### A look at work function, mean nearest-neighbour distance, density of states near the Fermi level and surface energy in films with (001) faces that contain carbon

Here are 16 films with (001) faces that contain carbon with their work function, mean nearest-neighbour distance, density of states near the Fermi level and surface energy. Every value comes from a PBEsol calculation run in Quantum ESPRESSO.

| crystal | crystal structure | film | work function (eV) | mean nearest-neighbour distance (Å) | DOS within 0.2 eV of the Fermi level (states/eV per atom) | surface energy (J/m²) |
|---|---|---|---|---|---|---|
| Ti4VCN4(001) | Immm | 7.4 Å | 3.327 | 2.02 | 0.589 | 3.1 |
| Ti3CN2(001) | I4/mmm | 6.4 Å | 2.969 | 2.07 | 0.328 | 1.4 |
| W2C(001) | Pbcn | 7.8 Å | 4.047 | 2.08 | 0.617 | 3.8 |
| TiC(001) | rock salt | 8.6 Å | 4.508 | 2.10 | 0.180 | 1.9 |
| Ta3V2C5(001) | Immm | 7.7 Å | 4.205 | 2.12 | 0.526 | 3.8 |
| Ta2VC3(001) | Immm | 18.5 Å | 4.150 | 2.13 | 0.517 | 3.8 |
| Nb3CN2(001) | Immm | 18.8 Å | 3.457 | 2.15 | 0.426 | 2.1 |
| HfNb2CN2(001) | Immm | 4.7 Å | 3.681 | 2.16 | 0.504 | 2.6 |
| TiTa2C3(001) | Immm | 18.7 Å | 4.115 | 2.16 | 0.332 | 4.1 |
| Ta2NbC3(001) | I4/mmm | 13.4 Å | 3.810 | 2.17 | 0.292 | 1.7 |
| NbC(001) | rock salt | 13.3 Å | 3.804 | 2.17 | 0.333 | 1.6 |
| TaC(001) | rock salt | 11.1 Å | 3.724 | 2.17 | 0.329 | 1.9 |
| Hf2TiC3(001) | Immm | 14.3 Å | 3.537 | 2.20 | 0.271 | 3.8 |
| Hf3C2N(001) | Immm | 19.4 Å | 3.808 | 2.24 | 0.255 | 4.2 |
| HfC(001) | rock salt | 9.3 Å | 4.104 | 2.26 | 0.159 | 2.0 |
| Zr3CN2(001) | I4/mmm | 20.8 Å | 2.475 | 2.26 | 0.252 | 1.4 |

The density of states near the Fermi level generally moves against the mean nearest-neighbour distance. Crystals with a larger mean nearest-neighbour distance mostly show a lower density of states near the Fermi level, even if not all of them do. NbC(001) and TiC(001) go against this trend. NbC(001) has the larger mean nearest-neighbour distance (2.17 Å against 2.10 Å), yet its density of states near the Fermi level is higher, at 0.333 states/eV per atom against 0.180 states/eV per atom. A further case involves HfNb2CN2(001) and Ti3CN2(001): although HfNb2CN2(001) has the larger mean nearest-neighbour distance, 2.16 Å to the 2.07 Å of Ti3CN2(001), the density of states near the Fermi level of HfNb2CN2(001) is higher, 0.504 states/eV per atom against 0.328 states/eV per atom.